Crystals that contain nickel: density, mean nearest-neighbour distance and formation energy

The density, mean nearest-neighbour distance and formation energy of 12 crystals that contain nickel were calculated with PET-OMat-S in UPET, and the results are collected in the following table. No calculation is needed for the mean atomic mass, which follows from the composition given by the formula.

```
crystal	structure	density (g/cm³)	mean nearest-neighbour distance (Å)	formation energy (eV/atom)	mean atomic mass (u)
AlNi	P4/nmm	5.6	2.43	-0.4319	42.8
Ni8Si7Ge	Pm	6.2	2.30	-0.4489	46.2
FeNiSi2	P2_1	6.4	2.31	-0.5269	42.7
Al3NiRu2	Cmmm	7.2	2.54	-0.7144	57.0
CoNiB2	Pmc2_1	7.3	1.96	-0.3043	34.8
In2Ni2Ag	P3m1	8.6	2.61	-0.0600	91.0
TaNiSi2	Pmm2	8.7	2.40	-0.2799	74.0
FeNi3	Cmmm	8.8	2.49	-0.0408	58.0
Fe3Co4Ni	Amm2	8.9	2.47	0.0347	57.7
Ni2PtSi2Ge	Pm	9.2	2.41	-0.3759	73.5
AlNiAgPt	F-43m	11.1	2.66	-0.3353	97.2
Ni5Pt	Pmmm	11.6	2.47	-0.0219	81.4
```

With 0.0347 eV/atom, Fe3Co4Ni has the highest formation energy of all entries, whereas the formation energy of Al3NiRu2, −0.7144 eV/atom, is the lowest. Density and formation energy are positively correlated in this set: crystals whose density is higher mostly have a higher formation energy. Compared with In2Ni2Ag, Ni2PtSi2Ge combines a higher density (9.2 g/cm³ versus 8.6 g/cm³) with a lower formation energy (−0.3759 eV/atom versus −0.0600 eV/atom), contrary to the tendency stated above. Among the entries, 3 crystals contain aluminium. Their mean formation energy is −0.4939 eV/atom, against −0.2249 eV/atom for the rest of the table.